Crystals of space group P3m1, calculated elastic constant C12, mean nearest-neighbour distance and elastic constant C13

Calculated values of elastic constant C12, mean nearest-neighbour distance and elastic constant C13 are given below for 12 crystals of space group P3m1. All calculations used MACE-MPA-0+D3(BJ) and were run in MACE 0.3.16. It should be borne in mind that some of these crystals exist only on paper, and the calculations do not establish whether all of them can be made.

| crystal | C12 (GPa) | mean nearest-neighbour distance (Å) | C13 (GPa) |
|---|---|---|---|
| InSiCN | 115.02 | 1.90 | 87.66 |
| AlGa2N3 | 101.76 | 1.92 | 68.06 |
| CaZn2O3 | 90.92 | 2.03 | 72.08 |
| ScInN2 | 106.28 | 2.11 | 82.03 |
| Al5InP6 | 72.35 | 2.37 | 50.51 |
| PtSnS4 | 56.46 | 2.48 | 20.90 |
| TiSnSeS3 | 35.29 | 2.52 | 7.41 |
| Hf3PtSe5S3 | 31.82 | 2.56 | 16.69 |
| In2SeS | 26.69 | 2.60 | 8.35 |
| CuSbPI | 32.64 | 2.62 | 9.89 |
| AlIn7Te2Se3S3 | 24.78 | 2.63 | 10.95 |
| BiAsTe2 | 30.76 | 2.95 | 37.89 |

BiAsTe2 shows the largest mean nearest-neighbour distance in the table, at 2.95 Å, whilst InSiCN shows the smallest, at 1.90 Å. Broadly, mean nearest-neighbour distance and elastic constant C12 move in opposite directions: where the mean nearest-neighbour distance is larger, the elastic constant C12 is usually lower. ScInN2 and AlGa2N3 are an exception: the mean nearest-neighbour distance of ScInN2 is larger (2.11 Å against 1.92 Å), but its elastic constant C12 of 106.28 GPa is higher than that of AlGa2N3 (101.76 GPa).